**Worked example: longitudinal speed of sound and lattice parameter a of crystals of space group P3m1**

Below are 10 crystals of space group P3m1. For each one the longitudinal speed of sound and lattice parameter a were calculated with AM05, using SIESTA.

\begin{tabular}{lrr}
\hline
crystal & longitudinal speed of sound (km/s) & a (Å) \\
\hline
MgZnO2 & 6.62 & 3.245 \\
MgCdO2 & 5.43 & 3.440 \\
AlGaInAs3 & 4.79 & 4.128 \\
TiHgN2 & 4.67 & 3.396 \\
Zn6Se5S & 4.53 & 3.966 \\
Zn2HgS3 & 4.29 & 3.935 \\
CdCuS2 & 4.23 & 3.837 \\
Zn2TeSe & 4.10 & 4.160 \\
Cd2TeSe & 3.34 & 4.451 \\
Hg4Se3S & 3.01 & 4.344 \\
\hline
\end{tabular}

The longitudinal speed of sound ranges from 3.01 km/s for Hg4Se3S to 6.62 km/s for MgZnO2. There is a trend. A higher longitudinal speed of sound tends to go with a smaller lattice parameter a. The trend has exceptions. One is AlGaInAs3. Its longitudinal speed of sound is 4.79 km/s, above the 4.23 km/s of CdCuS2. But its lattice parameter a, 4.128 Å, is larger than the 3.837 Å of CdCuS2. On average, the longitudinal speed of sound is 3.75 km/s for the crystals that contain selenium, of which there are 4. It is 5.00 km/s for the rest.